## Elastic constant C11, formation energy and volume per atom of crystals that contain scandium

Each row of the table is one of 17 crystals that contain scandium. The columns give the elastic constant C11, formation energy and volume per atom. These are results of SevenNet-0 calculations in SevenNet 0.13.0.

```
crystal,C11 (GPa),formation energy (eV/atom),volume per atom (Å³)
BaCaScNbO6 (R3),253,-3.09,13.8
Mg2Sc3GaO8 (R-3m),240,-3.01,11.9
ScAlO3 (R-3),330,-3.27,10.3
Sc3GaN4 (P4/mmm),406,-1.50,11.0
Sc2InBiN4 (P4/mmm),301,-0.58,13.3
ScTaMnCo (P4mm),237,-0.27,14.4
Sc3InN4 (P4/mmm),348,-1.40,11.8
Ce2YScO6 (P3m1),173,-3.37,14.1
ScAlGa2O6 (R3),338,-2.55,10.2
GdScO3 (P3m1),205,-3.44,13.0
ScGaO3 (cubic perovskite),228,-1.51,13.6
La2ScAlO6 (R-3),262,-3.44,12.3
Sc4Al2CuIr (R-3m),129,-0.56,18.4
ScHgF4 (R-3m),92,-2.83,14.7
Sc2InBN4 (P4/mmm),236,-0.56,11.3
YScAl2O6 (R3),350,-3.28,10.3
ScGa2InN4 (P-42m),188,-0.61,13.5
```

As a rule, a larger volume per atom goes with a lower elastic constant C11 in this table. Not every pair follows the trend. For Sc2InBiN4, the volume per atom is 13.3 Å³ and the elastic constant C11 is 301 GPa. For Sc2InBN4, they are 11.3 Å³ and 236 GPa. So Sc2InBiN4 has the larger volume per atom but the higher elastic constant C11. The highest elastic constant C11 in the table belongs to Sc3GaN4, at 406 GPa. The lowest belongs to ScHgF4, at 92 GPa.